**Calculated mean nearest-neighbour distance, effective hole mass and density of crystals that contain oxygen**

We start with 16 crystals that contain oxygen. Their mean nearest-neighbour distance, effective hole mass and density were calculated with PBE+D3(BJ) in SIESTA 5.4.2, and the table shows the results. Unlike the other columns, the mean atomic mass needs no calculation of this kind, since it is fixed by the formula.

\begin{tabular}{lrrrr}
\hline
crystal & mean nearest-neighbour distance (Å) & mean atomic mass (u) & hole mass (mₑ) & density (g/cm³) \\
\hline
Cd4S3O (P-43m) & 2.3578 & 70 & 0.22 & 5.111 \\
CdSnO2 (Imma) & 2.2442 & 66 & 0.41 & 6.391 \\
Ba2SrSn3O9 (P-3m1) & 2.2474 & 57 & 1.02 & 6.625 \\
KAgO (I4/mmm) & 2.2772 & 54 & 2.92 & 4.107 \\
BaSr2Sn3O9 (P-3m1) & 2.2283 & 54 & 1.03 & 6.348 \\
Mg2Zn2Cd2S5O (Cm) & 2.3027 & 48 & 0.58 & 3.890 \\
Zn3CdO4 (P-43m) & 2.0135 & 47 & 0.29 & 5.978 \\
MgZn6CdO8 (Cm) & 1.9997 & 41 & 0.55 & 5.391 \\
MgZn6O7 (Imm2) & 1.9870 & 38 & 0.56 & 5.166 \\
MgZn3O4 (P-43m) & 1.9816 & 36 & 0.63 & 4.901 \\
MgZn2O3 (I-4m2) & 1.9820 & 34 & 0.71 & 4.662 \\
MgZnO2 (P-4m2) & 1.9847 & 30 & 0.80 & 4.176 \\
MgZnSiGeO6 (R3) & 1.8622 & 29 & 2.89 & 4.962 \\
Mg2SiGeO6 (R3) & 1.8656 & 25 & 2.26 & 4.287 \\
Na2BeSiO4 (Pc) & 1.8086 & 18 & 3.32 & 2.856 \\
Mg2SiH2O5 (Imm2) & 1.4782 & 16 & 5.90 & 2.265 \\
\hline
\end{tabular}

At one end of the range is Cd4S3O, whose mean nearest-neighbour distance is largest in the table at 2.3578 Å, and at the other end is Mg2SiH2O5, whose mean nearest-neighbour distance is smallest, at 1.4782 Å. The mean nearest-neighbour distance follows the mean atomic mass fairly well here. In most pairs of crystals, the one with the higher mean atomic mass also has the larger mean nearest-neighbour distance. CdSnO2 and Mg2Zn2Cd2S5O are an example that does not fit. Although the mean atomic mass of CdSnO2 is higher (66 u, versus 48 u for Mg2Zn2Cd2S5O), its mean nearest-neighbour distance is smaller (2.2442 Å, versus 2.3027 Å).